What you see in the table are the minimum direct gaps of 7 crystals that contain phosphorus, calculated with LDA (VWN) using FLEUR. Before any of this, the structures had already been relaxed with LDA. We didn't compute the mean atomic mass. It is set by the formula of each crystal.

| crystal | structure | minimum direct gap (eV) | mean atomic mass (u) |
|---|---|---|---|
| AlP | zinc blende | 3.180 | 29.0 |
| AlIn3P4 | P-43m | 1.204 | 61.9 |
| AlGa3P4 | P-43m | 1.470 | 45.0 |
| Ga3As2P | P3m1 | 0.808 | 65.0 |
| In3AsP2 | P3m1 | 0.160 | 80.2 |
| Al3AsP2 | P3m1 | 2.396 | 36.3 |
| BP | zinc blende | 3.434 | 20.9 |

Of all the crystals here, BP has the largest minimum direct gap, at 3.434 eV, and In3AsP2 has the smallest, at 0.160 eV. Order the rows by mean atomic mass, and the minimum direct gap column comes out sorted the other way round, without a single crystal out of place.